**Results for crystals that contain gold: bulk modulus, volume per atom and formation energy**

Below are the bulk modulus, volume per atom and formation energy of 8 crystals that contain gold. All values come from calculations with PBEsol in VASP.

\begin{tabular}{lrrr}
\hline
crystal & bulk modulus (GPa) & volume per atom (Å³) & formation energy (eV/atom) \\
\hline
Cu4AuSn (F-43m) & 138.02 & 13.94 & -0.01 \\
Au3Pd5 (I4/mmm) & 194.98 & 15.40 & -0.07 \\
InAuSb (P4/nmm) & 79.08 & 24.53 & -0.10 \\
CoAuSn4 (P4/mmm) & 88.96 & 21.81 & -0.13 \\
Ti3Au (Cu3Au type) & 147.43 & 16.20 & -0.27 \\
MgAu3 (Cu3Au type) & 135.07 & 16.91 & -0.40 \\
Mg4AgAu3 (Im-3m) & 88.98 & 17.31 & -0.52 \\
CaCdAu2 (Heusler) & 78.39 & 20.33 & -0.54 \\
\hline
\end{tabular}

- With 24.53 Å³, the volume per atom of InAuSb is the largest in the table. The volume per atom of Cu4AuSn, 13.94 Å³, is the smallest.
- The volume per atom mostly runs against the bulk modulus: crystals with a higher bulk modulus generally show a smaller volume per atom.
- The trend does not hold for Au3Pd5 and Cu4AuSn. Although Au3Pd5 has the higher bulk modulus, 194.98 GPa compared with 138.02 GPa, its volume per atom of 15.40 Å³ is larger than that of Cu4AuSn, 13.94 Å³.
- Although CoAuSn4 and Mg4AgAu3 are nearly equal in bulk modulus, 88.96 GPa against 88.98 GPa, they differ clearly in volume per atom, 21.81 Å³ against 17.31 Å³.